**Lattice parameter a, lattice parameter b and minimum direct gap of crystals of space group Cmc2_1 that contain nitrogen: calculated values**

The following table presents the lattice parameter a, lattice parameter b and minimum direct gap of 7 crystals of space group Cmc2_1 that contain nitrogen, as calculated with LDA using CP2K.

```
crystal    a (Å)  b (Å)  minimum direct gap (eV)
Ga3AsN2  10.3010  5.903                    1.358
GaIn2N3  10.2114  5.890                    0.378
Ti2N2O    9.9695  5.884                    2.155
Ge2N2O    9.2222  5.700                    3.434
YAl2N3   10.0306  5.686                    2.320
NaSi2N3   9.4071  5.455                    4.605
Si2N2O    8.8507  5.448                    6.039
```

A larger minimum direct gap is, for the most part, accompanied by a smaller lattice parameter a. A counterexample is provided by Ga3AsN2 and GaIn2N3. With a minimum direct gap of 1.358 eV, Ga3AsN2 exceeds the 0.378 eV of GaIn2N3 in this respect, yet its lattice parameter a is larger: 10.3010 Å, as opposed to 10.2114 Å for GaIn2N3.